**Elastic constant C44 and formation energy of crystals of space group P4/mmm**

VASP was used with PBEsol to calculate elastic constant C44 and formation energy. The calculations cover 14 crystals of space group P4/mmm. The table below gives the results.

| crystal | C44 (GPa) | formation energy (eV/atom) |
|---|---|---|
| Ba2TaAlO6 | 124.0 | -3.0643 |
| LiTiO2 | 139.5 | -2.7415 |
| CaYSbS | 29.3 | -1.5809 |
| BaSrBiCl | 9.2 | -1.4956 |
| K2PtBr4 | 6.0 | -1.2335 |
| Zr2PC | 86.7 | -0.9331 |
| HfTaC2 | 192.8 | -0.8729 |
| AlCuPt2 | 113.1 | -0.7170 |
| Al2Ru | 74.6 | -0.4688 |
| RbCu4S3 | 24.4 | -0.4539 |
| Ti2MnCo | 61.3 | -0.4335 |
| TiAl | 121.0 | -0.4134 |
| ZrAl6W | 104.1 | -0.3082 |
| Ga2InCu | 0.8 | 0.1220 |

Of all crystals in the table, Ga2InCu has the highest formation energy, with 0.1220 eV/atom. Ba2TaAlO6 has the lowest, with -3.0643 eV/atom. The elastic constant C44 does not follow the formation energy in any clear way here. The mean formation energy is -0.3496 eV/atom for the 3 crystals that contain copper and -1.2314 eV/atom for all others.